### Crystals that contain cobalt and their net spin moment per atom, formation energy and volume per atom

Below, the table shows the net spin moment per atom, formation energy and volume per atom of 8 crystals that contain cobalt, as we calculate them with PBE+U in VASP. Unlike the other columns, the mean atomic mass is not a calculated result but follows from the formula.

| crystal | net moment per atom (μB) | mean atomic mass (u) | formation energy (eV/atom) | volume per atom (Å³) |
|---|---|---|---|---|
| YCoF6 (P4_2/mcm) | 0.50 | 32.73 | -3.277 | 12.26 |
| Sr2VCo2F12 (P-1) | 0.29 | 33.65 | -3.192 | 13.60 |
| Li3Co4WO8 (C2/m) | 0.06 | 35.52 | -1.769 | 9.79 |
| Cr2CoAs2O10 (P2_1/c) | 0.07 | 31.52 | -1.745 | 12.43 |
| Zn7CdCo2O10 (P3m1) | 0.30 | 42.40 | -1.622 | 12.80 |
| CdCo2GeO5 (P4/nmm) | 0.00 | 42.54 | -1.495 | 12.34 |
| Na6Co2O5 (P4_2/mnm) | 0.00 | 25.83 | -1.460 | 15.20 |
| Rb2Zn2Co4O7 (P4_2/mnm) | 0.00 | 43.29 | -1.429 | 13.91 |

The formation energy and the net spin moment per atom mostly move in opposite directions: a higher formation energy usually comes with a smaller net spin moment per atom. Compared with Li3Co4WO8, Zn7CdCo2O10 goes against the trend. It has a higher formation energy, -1.622 eV/atom instead of -1.769 eV/atom, and still its net spin moment per atom of 0.30 μB is larger than the 0.06 μB of Li3Co4WO8.